Calculated work function, surface energy and mean nearest-neighbour distance for films with (100) faces that contain germanium

We report the work function, surface energy and mean nearest-neighbour distance of 9 films with (100) faces that contain germanium. All values were computed with r2SCAN in the unnamed plane-wave code.

```
crystal         crystal structure    film  work function (eV)  surface energy (J/m²)  mean nearest-neighbour distance (Å)
LuNi2Ge2(100)              I4/mmm   4.0 Å               4.571                  1.485                                 2.36
ThGe2(100)                   Cmmm   8.0 Å               4.095                  1.115                                 2.73
ThRu2Ge2(100)              I4/mmm   6.4 Å               4.126                  2.035                                 2.56
LaIrGe3(100)                 I4mm  11.2 Å               4.011                  1.047                                 2.58
BaIrGe(100)                P4/nmm   6.3 Å               2.376                  0.791                                 2.67
HfGeSe(100)                P4/nmm  14.7 Å               4.413                  1.285                                 2.69
Si2GeSnC2(100)              I-4m2   5.2 Å               5.073                  1.556                                 2.01
TiSiGe(100)                  C2/c  10.6 Å               4.283                  1.674                                 2.55
BaMg2Ge2(100)              I4/mmm   6.9 Å               3.538                  0.972                                 2.80
```

We observe an inverse trend between the mean nearest-neighbour distance and the work function. Exceptions may occur. An exception appears for ThGe2(100) and BaIrGe(100). Their mean nearest-neighbour distances are 2.73 Å and 2.67 Å, so the mean nearest-neighbour distance of ThGe2(100) is larger. Their work functions are 4.095 eV and 2.376 eV, so the work function of ThGe2(100) is larger. HfGeSe(100) and ThRu2Ge2(100) form one more exception. The larger mean nearest-neighbour distance belongs to HfGeSe(100) (2.69 Å, compared with 2.56 Å for ThRu2Ge2(100)). The work function of HfGeSe(100), at 4.413 eV, is larger than the 4.126 eV found for ThRu2Ge2(100). Consider BaIrGe(100) and HfGeSe(100). Their mean nearest-neighbour distances are close (2.67 Å and 2.69 Å). Their work functions are clearly different (2.376 eV and 4.413 eV). Among these crystals, the mean nearest-neighbour distance is largest for BaMg2Ge2(100) (2.80 Å). It is smallest for Si2GeSnC2(100) (2.01 Å).